Crystals of space group Pmn2_1 that contain nitrogen: lattice parameter a, density and band gap

The table lists the lattice parameter a, density and band gap of 6 crystals of space group Pmn2_1 that contain nitrogen, as calculated with LDA in VASP 6.6.1.

\begin{tabular}{lrrr}
\hline
crystal & a (Å) & density (g/cm³) & band gap (eV) \\
\hline
Al2AsN & 3.44 & 3.96 & 0.0 \\
GaInN2 & 3.31 & 6.81 & 0.6 \\
InAlN2 & 3.27 & 5.66 & 1.2 \\
GaAlN2 & 3.13 & 4.85 & 3.0 \\
TaWCN & 2.90 & 15.61 & 0.0 \\
NbWCN & 2.90 & 12.11 & 0.0 \\
\hline
\end{tabular}

Crystals with a higher density tend to have a smaller lattice parameter a. An exception is GaInN2: its density is higher than that of GaAlN2 (6.81 g/cm³ against 4.85 g/cm³), yet its lattice parameter a is larger (3.31 Å against 3.13 Å). Crystals that contain aluminium, 3 in number, have a mean lattice parameter a of 3.28 Å. For the others the mean is 3.04 Å.